The table below lists the surface energy, work function and mean nearest-neighbour distance of 15 films with (110) faces, as calculated with PBEsol in VASP.

```json
[
  {"crystal": "MnFe2Co(110)", "crystal structure": "P4mm", "film": "7.9 Å", "surface energy (J/m²)": 2.9, "work function (eV)": 4.9, "mean nearest-neighbour distance (Å)": 2.37},
  {"crystal": "TiRu2W(110)", "crystal structure": "P4/mmm", "film": "6.3 Å", "surface energy (J/m²)": 2.7, "work function (eV)": 4.6, "mean nearest-neighbour distance (Å)": 2.60},
  {"crystal": "CoPt(110)", "crystal structure": "P4/mmm", "film": "5.6 Å", "surface energy (J/m²)": 2.6, "work function (eV)": 5.3, "mean nearest-neighbour distance (Å)": 2.58},
  {"crystal": "CoNi2Cu2(110)", "crystal structure": "I4/mmm", "film": "5.3 Å", "surface energy (J/m²)": 2.4, "work function (eV)": 4.9, "mean nearest-neighbour distance (Å)": 2.42},
  {"crystal": "Pt(110)", "crystal structure": "fcc", "film": "6.9 Å", "surface energy (J/m²)": 2.3, "work function (eV)": 5.2, "mean nearest-neighbour distance (Å)": 2.64},
  {"crystal": "Pd(110)", "crystal structure": "fcc", "film": "9.6 Å", "surface energy (J/m²)": 2.0, "work function (eV)": 5.0, "mean nearest-neighbour distance (Å)": 2.68},
  {"crystal": "LiSc2Pt(110)", "crystal structure": "Heusler", "film": "9.2 Å", "surface energy (J/m²)": 1.4, "work function (eV)": 3.8, "mean nearest-neighbour distance (Å)": 2.73},
  {"crystal": "YNbPd(110)", "crystal structure": "I4mm", "film": "6.8 Å", "surface energy (J/m²)": 1.3, "work function (eV)": 3.4, "mean nearest-neighbour distance (Å)": 2.70},
  {"crystal": "La(110)", "crystal structure": "fcc", "film": "10.9 Å", "surface energy (J/m²)": 0.9, "work function (eV)": 2.9, "mean nearest-neighbour distance (Å)": 3.53},
  {"crystal": "LaMgAg2(110)", "crystal structure": "Heusler", "film": "7.6 Å", "surface energy (J/m²)": 0.9, "work function (eV)": 3.0, "mean nearest-neighbour distance (Å)": 2.98},
  {"crystal": "NiO2(110)", "crystal structure": "I4/m", "film": "20.0 Å", "surface energy (J/m²)": 0.8, "work function (eV)": 7.5, "mean nearest-neighbour distance (Å)": 1.85},
  {"crystal": "MgIn(110)", "crystal structure": "P4/mmm", "film": "9.1 Å", "surface energy (J/m²)": 0.7, "work function (eV)": 4.0, "mean nearest-neighbour distance (Å)": 3.15},
  {"crystal": "BaHg(110)", "crystal structure": "CsCl type", "film": "14.4 Å", "surface energy (J/m²)": 0.5, "work function (eV)": 2.6, "mean nearest-neighbour distance (Å)": 3.45},
  {"crystal": "In(110)", "crystal structure": "bcc", "film": "15.7 Å", "surface energy (J/m²)": 0.4, "work function (eV)": 4.0, "mean nearest-neighbour distance (Å)": 3.22},
  {"crystal": "Li2GaPTe(110)", "crystal structure": "P4/mmm", "film": "5.0 Å", "surface energy (J/m²)": 0.4, "work function (eV)": 5.0, "mean nearest-neighbour distance (Å)": 2.53}
]
```

The table shows a tendency for the work function to decrease as the mean nearest-neighbour distance increases, though not without exceptions. This does not hold for Pt(110) and MnFe2Co(110). The mean nearest-neighbour distance is 2.64 Å for Pt(110) and 2.37 Å for MnFe2Co(110), while the work function is 5.2 eV and 4.9 eV, so the work function of Pt(110) is larger. Among all entries, the work function is largest for NiO2(110), with 7.5 eV, and smallest for BaHg(110), with 2.6 eV.